Below are the maximum gap near the Fermi level and maximum atomic spin moment of 6 point defects in crystals that contain zinc, all computed with PBE+D4 using CP2K. The structures were relaxed beforehand with PBE, a different method.

| crystal | crystal structure | defect | max. gap near the Fermi level (eV) | max. spin moment of an atom (μB) |
|---|---|---|---|---|
| Li6ZnCl8 | Fm-3m | F interstitial, cell of 31 atoms | 3.3 | 0.5 |
| Mg5Zn2O7 | C2/m | Mg vacancy (site 3 of 3), cell of 41 atoms | 2.9 | 0.2 |
| Mg2ZnO3 | P-3m1 | N-doped, cell of 24 atoms | 2.1 | 0.6 |
| MgZn2SeS2 | P3m1 | Mg vacancy, cell of 23 atoms | 1.9 | 0.0 |
| ZnCdTeSe | R3m | Cd vacancy, cell of 27 atoms | 0.9 | 0.0 |
| Na2ZnSe2 | Ibam | 25% N | 0.8 | 0.9 |

Across these crystals, maximum gap near the Fermi level and maximum atomic spin moment do not follow each other in any clear way.